# Maximum shift of a host atom and defect formation energy of selected oxygen interstitials

Below, 17 oxygen interstitials with their maximum shift of a host atom and defect formation energy, each value calculated at the MACE-MPA-0 level in MACE.

```
crystal    crystal structure                                                                      defect  max. shift of a host atom (Å)  defect formation energy (eV)
Hf2Cu                 I4/mmm                                            O interstitial, cell of 28 atoms                           0.14                        -4.370
HfB2                  P6/mmm                                            O interstitial, cell of 25 atoms                           0.14                         0.583
NbP                  WC type                                            O interstitial, cell of 37 atoms                           0.14                        -0.254
Si3Ge3N8                 P-6                                            O interstitial, cell of 29 atoms                           0.20                         1.661
TaSi4C5                 P3m1                                            O interstitial, cell of 41 atoms                           0.26                        -0.282
HfN                   I4/mmm  O interstitial, +0.75% biaxial strain in the (001) plane, cell of 33 atoms                           0.28                        -1.089
RuB2                    Pmmn                                            O interstitial, cell of 25 atoms                           0.36                         1.331
CuSn               NiAs type                                            O interstitial, cell of 33 atoms                           0.40                        -0.915
Si2Ge3C                 P3m1                                            O interstitial, cell of 25 atoms                           0.46                        -2.846
ZnO                     Imm2   O interstitial, −4.5% biaxial strain in the (110) plane, cell of 33 atoms                           0.58                         1.997
LiAg2              CdI2 type                                            O interstitial, cell of 28 atoms                           0.61                        -2.637
Si2GeSnO8                 C2                                            O interstitial, cell of 25 atoms                           0.63                         1.535
ZnGa2O4               spinel                                            O interstitial, cell of 29 atoms                           0.69                         2.233
Al2GaInO6                 R3                                            O interstitial, cell of 41 atoms                           0.70                         2.544
GeSnO4                  Cmmm                                            O interstitial, cell of 25 atoms                           0.71                         2.137
GeSn3O8                 Immm                                            O interstitial, cell of 25 atoms                           0.71                         2.311
SiO2                  P3_121                                            O interstitial, cell of 28 atoms                           0.83                         2.018
```

There is a positive tendency between defect formation energy and maximum shift of a host atom. Where the defect formation energy is higher, the maximum shift of a host atom is mostly larger too. The O interstitial in Si3Ge3N8 goes against this: its defect formation energy is higher than that of the O interstitial in LiAg2 (1.661 eV against -2.637 eV), yet its maximum shift of a host atom is smaller (0.20 Å against 0.61 Å). Mean maximum shift of a host atom: 0.69 Å for the 7 crystals that contain oxygen, 0.30 Å for the remaining ones.

All defects are neutral. Energies refer to atoms exchanged with the pure elements.